Computed surface energy, ionisation energy and minimum direct gap for a set of films that contain oxygen

I calculated the surface energy, ionisation energy and minimum direct gap of 9 films that contain oxygen with PBEsol, using VASP, and the values are collected below.

```
crystal         crystal structure    film  surface energy (J/m²)  ionisation energy (eV)  minimum direct gap (eV)
BaSrO2(110)                P4/mmm   8.0 Å                  0.412                   3.048                     1.92
AgBiTeO(100)               P4/nmm   4.1 Å                  0.453                   4.230                     0.76
NaLaO2(001)              I4_1/amd  14.2 Å                  0.509                   3.233                     2.14
CaMoO4(101)                I4_1/a  14.2 Å                  0.592                   6.192                     3.52
LaVO4(110)               I4_1/amd   7.9 Å                  0.682                   7.174                     2.91
MgSiO3(100)                  C2/m  20.7 Å                  1.131                   6.545                     3.31
ZrTiO4(001)                  C2/m  19.4 Å                  1.218                   8.300                     2.98
CaSb2O6(11-20)              P-31m   5.3 Å                  1.334                   7.293                     1.84
Mg4ZnO5(001)                 Immm   7.5 Å                  2.356                   4.591                     1.54
```

As a tendency, I see a higher ionisation energy in the crystals whose surface energy is higher. This does not hold for Mg4ZnO5(001) and LaVO4(110). With 2.356 J/m² against 0.682 J/m², Mg4ZnO5(001) has the higher surface energy, yet its ionisation energy is lower: 4.591 eV against 7.174 eV. Mg4ZnO5(001) has the highest surface energy in the table (2.356 J/m²), and BaSrO2(110) has the lowest surface energy (0.412 J/m²).